# Table of work function and mean nearest-neighbour distance for films that contain molybdenum

Here we collect calculated work function and mean nearest-neighbour distance for 15 films that contain molybdenum. The calculations used PBE and were run in GPAW.

```
crystal	crystal structure	film	work function (eV)	mean nearest-neighbour distance (Å)
ZrMoTe8(100)	P422	13.1 Å	4.756	2.8596
W2MoSi4Ge2(001)	C2	20.1 Å	4.377	2.5412
MoGe(001)	P2_13	7.5 Å	4.176	2.5276
WMoC(11-20)	R3m	7.5 Å	4.127	2.0614
W3Mo2(100)	C2/m	19.5 Å	4.302	2.6743
RuW2Mo2(100)	–	13 Å, Ru at the surface	4.579	2.6142
WMoSi2Ge2(010)	Cmmm	8.1 Å	4.387	2.5616
MoAs(100)	Pnma	6.1 Å	4.740	2.5527
WMo2Si6(001)	C222	13.2 Å	4.208	2.5235
NbWMo(001)	Cmcm	6.8 Å	4.622	2.7127
Ta4V3Mo2C9(001)	–	14 Å, Mo at the surface	4.318	2.1241
NbMoC2(001)	–	9 Å, Mo at the surface	4.116	2.1355
Nb3Mo2B5(001)	–	8 Å, Mo at the surface	4.047	2.0497
Re2W5Mo3(100)	–	8 Å, Re at the surface	4.196	2.6496
MoC(10-10)	–	10 Å, C at the surface	4.441	2.1484
```

Looking at the mean nearest-neighbour distance column, the largest value is 2.8596 Å for ZrMoTe8(100) and the smallest is 2.0497 Å for Nb3Mo2B5(001). The work function and the mean nearest-neighbour distance tend to go together in this table: a larger work function usually comes with a larger mean nearest-neighbour distance.

Compare MoC(10-10) with Re2W5Mo3(100). Although MoC(10-10) has the larger work function (4.441 eV versus 4.196 eV), its mean nearest-neighbour distance of 2.1484 Å is smaller than the 2.6496 Å of Re2W5Mo3(100). Although the work function of W3Mo2(100) (4.302 eV) is close to that of Ta4V3Mo2C9(001) (4.318 eV), their mean nearest-neighbour distances differ clearly, at 2.6743 Å and 2.1241 Å.